The degree of spin polarisation near the Fermi level and maximum atomic spin moment in this table were calculated for 6 crystals of three elements with PBE. The calculations were run in VASP 6.6.1.

```
crystal,degree of spin polarisation (%),max. spin moment of an atom (μB)
LaFeTe3 (cubic perovskite),65,2.42
LuFeTe3 (cubic perovskite),48,2.32
FeNiW6 (Pm-3),6,1.74
YCoPb5 (P4/mmm),26,0.93
Fe3CoNi2 (Pmmm),61,2.63
Ta3Mn3Sb2 (Pmm2),31,2.42
```

Where the degree of spin polarisation near the Fermi level is higher, the maximum atomic spin moment is mostly larger as well. For LaFeTe3 (degree of spin polarisation near the Fermi level 65 %, maximum atomic spin moment 2.42 μB) and Fe3CoNi2 (degree of spin polarisation near the Fermi level 61 %, maximum atomic spin moment 2.63 μB), the tendency fails: the higher degree of spin polarisation near the Fermi level belongs to LaFeTe3, yet its maximum atomic spin moment is smaller. Among these crystals, Fe3CoNi2 has the largest maximum atomic spin moment, at 2.63 μB, and YCoPb5 the smallest, at 0.93 μB.